**Computed surface energy and mean nearest-neighbour distance of selected films with (111) faces**

We calculated the surface energy and mean nearest-neighbour distance of 10 films with (111) faces with PET-OMat-S, using UPET. The results are collected in the table.

| crystal | crystal structure | film | surface energy (J/m²) | mean nearest-neighbour distance (Å) |
|---|---|---|---|---|
| Fe(111) | bcc | 5.6 Å | 2.77 | 2.38 |
| Ni(111) | fcc | 18.0 Å | 2.04 | 2.47 |
| GaNi3(111) | Cu3Au type | 6.2 Å | 1.65 | 2.49 |
| PdSe2(111) | Pa-3 | 10.9 Å | 0.59 | 2.53 |
| Cu3Pd(111) | Cu3Au type | 4.3 Å | 1.43 | 2.57 |
| Li2Se(111) | antifluorite | 17.2 Å | 0.28 | 2.58 |
| Cu3Pt(111) | Cu3Au type | 6.4 Å | 1.49 | 2.59 |
| K2WCl6(111) | Fm-3m | 11.5 Å | 0.04 | 2.62 |
| CdPt3(111) | Cu3Au type | 9.2 Å | 1.13 | 2.81 |
| Mg2Sn(111) | antifluorite | 3.9 Å | 0.47 | 2.88 |

The highest surface energy in the table belongs to Fe(111), at 2.77 J/m². The lowest belongs to K2WCl6(111), at 0.04 J/m². On the whole, a higher surface energy goes together with a smaller mean nearest-neighbour distance in this table. The tendency does not hold for Cu3Pt(111) and PdSe2(111). With 1.49 J/m² against 0.59 J/m², Cu3Pt(111) has the higher surface energy, but with 2.59 Å against 2.53 Å, its mean nearest-neighbour distance is larger.